Crystals of four elements, calculated effective electron mass, band gap and effective hole mass

The effective electron mass, band gap and effective hole mass of 11 crystals of four elements were calculated with LDA in GPAW with local orbitals and are listed below. Structures: relaxed with r2SCAN before these calculations. Unlike the other columns, the mean atomic mass is not a result of the calculations but of the formula.

\begin{tabular}{lrrrrr}
\hline
crystal & structure & electron mass (mₑ) & band gap (eV) & hole mass (mₑ) & mean atomic mass (u) \\
\hline
WSi2GeO8 & P3m1 & 1.864 & 2.50 & 2.50 & 36.7 \\
MgBeSi2As4 & I-4 & 0.423 & 1.16 & 0.25 & 48.6 \\
Mg2SiGeO6 & Cc & 0.417 & 3.31 & 2.30 & 24.5 \\
Al2GaIn5Te8 & C2 & 0.328 & 0.31 & 0.28 & 107.4 \\
ZrTiSn2O6 & P4/mmm & 0.248 & 1.53 & 0.35 & 47.3 \\
MgBeGe2As4 & I-4 & 0.187 & 0.48 & 0.14 & 59.8 \\
BeCd5SeS5 & Cm & 0.126 & 0.97 & 0.33 & 67.5 \\
MgCd5SeS5 & Cm & 0.119 & 1.00 & 0.34 & 68.8 \\
ZnCd5SeS5 & Cm & 0.097 & 0.80 & 0.28 & 72.2 \\
Zn2AlAgSe4 & I-42m & 0.093 & 0.90 & 0.25 & 72.7 \\
Cd5HgSeS5 & Cm & 0.060 & 0.44 & 0.20 & 83.5 \\
\hline
\end{tabular}

In most cases, the crystal with the larger effective electron mass has the lower mean atomic mass. An exception: the effective electron mass of Al2GaIn5Te8 is larger than that of MgCd5SeS5 (0.328 mₑ against 0.119 mₑ), but its mean atomic mass is higher (107.4 u against 68.8 u). For the 3 crystals that contain silicon, the effective electron mass averages 0.901 mₑ. For the remaining crystals it averages 0.157 mₑ. These calculations do not show whether all of these crystals can be made. Some of them exist only on paper.